Memo on Young's modulus, transverse speed of sound and elastic constant C12 of crystals of three elements

The table below lists the Young's modulus, transverse speed of sound and elastic constant C12 of 8 crystals of three elements, which I calculated with SevenNet-l3i5+D3(BJ) in SevenNet 0.13.0.

```
crystal                Young's modulus (GPa)  transverse speed of sound (km/s)  C12 (GPa)
ScAlO3 (R32)                             258                              5.05     161.62
Al5GaN6 (P31m)                           284                              5.45     142.44
HfRhBi (half-Heusler)                     98                              1.67     122.07
Ti2Si3C5 (R3m)                           133                              3.70     111.81
AlIn2N3 (P3m1)                           155                              3.15     102.23
La5AlO9 (R3)                              53                              1.75      98.74
Al2AsP (P-4m2)                            96                              3.42      42.54
GaInSb2 (P3m1)                            36                              1.55      31.47
```

Sorting the table by transverse speed of sound puts most crystals in a similar order by Young's modulus, so a higher transverse speed of sound usually means a higher Young's modulus. Not every crystal fits. Compared with AlIn2N3, Ti2Si3C5 has a higher transverse speed of sound (3.70 km/s versus 3.15 km/s) but a lower Young's modulus (133 GPa versus 155 GPa). I split the table into the 5 crystals that contain aluminium and the remainder. The mean transverse speed of sound is 3.76 km/s in the first group and 2.31 km/s in the second. No crystal in the table exceeds Al5GaN6 in transverse speed of sound (5.45 km/s), and none falls below GaInSb2 (1.55 km/s).